Maximum shift of a host atom, maximum gap near the Fermi level and outward shift of the neighbours for a set of point defects in crystals that contain tellurium

Each row gives one of 17 point defects in crystals that contain tellurium. The columns hold the maximum shift of a host atom, maximum gap near the Fermi level and outward shift of the neighbours, as calculated with PBE in VASP.

| crystal | crystal structure | defect | max. shift of a host atom (Å) | max. gap near the Fermi level (eV) | mean outward shift of neighbours (Å) |
|---|---|---|---|---|---|
| Mg3MnTe4 | P-4m2 | Mn vacancy, cell of 31 atoms | 0.10 | 1.08 | 0.00 |
| Bi2TeSe2 | – | Se-on-Te antisite, sheet, cell of 35 atoms | 0.09 | 1.00 | −0.09 |
| MgZn2CdTe2Se2 | Cmm2 | Mg-on-Zn antisite, cell of 32 atoms | 0.10 | 0.97 | 0.09 |
| BiSbTe2Se | – | Sb-on-Bi antisite (next to 3 Se and 3 Te), sheet, cell of 20 atoms | 0.11 | 0.83 | −0.07 |
| Bi2Sb2Te3Se3 | – | Te-on-Se antisite (next to 3 Bi and 3 Sb), sheet, cell of 20 atoms | 0.16 | 0.82 | 0.08 |
| Sb2Te3 | – | Sb-on-Te antisite (3-fold site), sheet, cell of 35 atoms | 0.15 | 0.61 | −0.15 |
| CdHg2Te3 | C2 | Cd-on-Hg antisite, −1.2% biaxial strain in the (001) plane, cell of 24 atoms | 0.18 | 0.61 | −0.01 |
| Mg4TeSeS2 | Cmmm | Se vacancy, cell of 31 atoms | 0.14 | 0.59 | −0.13 |
| SnBiSbTe4 | – | Sn vacancy, sheet, cell of 27 atoms | 0.39 | 0.59 | −0.11 |
| Al2CdTe4 | I-4 | Te-on-Al antisite (site 1 of 2), cell of 35 atoms | 0.43 | 0.54 | 0.37 |
| Cd4TeSe2S | P3m1 | Se vacancy (site 2 of 2), cell of 31 atoms | 0.91 | 0.53 | −0.21 |
| Bi3SbTe6 | – | Te vacancy (site 5 of 6), sheet, cell of 19 atoms | 0.21 | 0.41 | −0.07 |
| Zn5TeC2 | P-62m | Zn vacancy (site 2 of 2), −2% biaxial strain in the (0001) plane, cell of 23 atoms | 0.32 | 0.40 | 0.04 |
| Zn2CdTe3 | P3m1 | Cd-on-Te antisite (next to 1 Cd and 3 Zn), cell of 24 atoms | 0.15 | 0.39 | 0.06 |
| Mg2ZnTe2S | P3m1 | Te vacancy (next to 4 Mg), cell of 23 atoms | 0.41 | 0.38 | −0.35 |
| Cd6Te2SeS3 | P3m1 | S vacancy (site 1 of 3), cell of 35 atoms | 0.86 | 0.32 | 0.06 |
| Bi2Sb2Te4SeS | – | Te vacancy (site 4 of 4), sheet, cell of 19 atoms | 0.20 | 0.31 | −0.08 |

Crystals with a larger maximum shift of a host atom mostly have a smaller maximum gap near the Fermi level. The tendency has exceptions. Compare the Se vacancy in Cd4TeSe2S with the Te vacancy in Bi2Sb2Te4SeS. The maximum shift of a host atom of the Se vacancy in Cd4TeSe2S is larger, at 0.91 Å versus 0.20 Å. Its maximum gap near the Fermi level, at 0.53 eV versus 0.31 eV, is larger all the same.